**Table of Debye temperature, maximum zone-centre phonon frequency without LO shift and density for crystals that contain copper**

For 8 crystals that contain copper, we calculated the Debye temperature, maximum zone-centre phonon frequency without LO shift and density with PET-MAD-S 1.6 in UPET, and the results are listed in the table. The mean atomic mass follows from the formula of each crystal and was not calculated.

```json
[
  {"crystal": "NbAl3Cu3Mo", "structure": "Pm", "elastic Debye temperature (K)": 428.0, "mean atomic mass (u)": 57.6, "max. phonon at Γ, no LO shift (cm⁻¹)": 372.77, "density (g/cm³)": 6.739},
  {"crystal": "Al2CuAg", "structure": "Pmm2", "elastic Debye temperature (K)": 349.2, "mean atomic mass (u)": 56.3, "max. phonon at Γ, no LO shift (cm⁻¹)": 320.15, "density (g/cm³)": 6.244},
  {"crystal": "TaCu5", "structure": "P6_322", "elastic Debye temperature (K)": 334.3, "mean atomic mass (u)": 83.1, "max. phonon at Γ, no LO shift (cm⁻¹)": 235.34, "density (g/cm³)": 10.881},
  {"crystal": "Al2CuRu", "structure": "Cmmm", "elastic Debye temperature (K)": 531.1, "mean atomic mass (u)": 54.6, "max. phonon at Γ, no LO shift (cm⁻¹)": 436.89, "density (g/cm³)": 6.962},
  {"crystal": "LuCdCuAs2", "structure": "P3m1", "elastic Debye temperature (K)": 216.0, "mean atomic mass (u)": 100.2, "max. phonon at Γ, no LO shift (cm⁻¹)": 214.46, "density (g/cm³)": 7.734},
  {"crystal": "InCu7", "structure": "Fm-3m", "elastic Debye temperature (K)": 345.5, "mean atomic mass (u)": 70.0, "max. phonon at Γ, no LO shift (cm⁻¹)": 260.00, "density (g/cm³)": 9.151},
  {"crystal": "Cu2RuMo", "structure": "P4/mmm", "elastic Debye temperature (K)": 281.7, "mean atomic mass (u)": 81.0, "max. phonon at Γ, no LO shift (cm⁻¹)": 231.20, "density (g/cm³)": 10.155},
  {"crystal": "Cu2Ir", "structure": "CdI2 type", "elastic Debye temperature (K)": 354.7, "mean atomic mass (u)": 106.4, "max. phonon at Γ, no LO shift (cm⁻¹)": 239.66, "density (g/cm³)": 13.947}
]
```

The maximum zone-centre phonon frequency without LO shift runs from 214.46 cm⁻¹ for LuCdCuAs2 up to 436.89 cm⁻¹ for Al2CuRu. You will see that Debye temperature and maximum zone-centre phonon frequency without LO shift tend to rise together: where the Debye temperature is higher, the maximum zone-centre phonon frequency without LO shift is mostly higher as well. A counterexample is Cu2Ir, which has a higher Debye temperature than Al2CuAg (354.7 K against 349.2 K) and still a maximum zone-centre phonon frequency without LO shift that is lower (239.66 cm⁻¹ against 320.15 cm⁻¹). It helps to group the crystals. Those that contain aluminium, 3 in all, have a mean maximum zone-centre phonon frequency without LO shift of 376.60 cm⁻¹, while the others come to 236.13 cm⁻¹.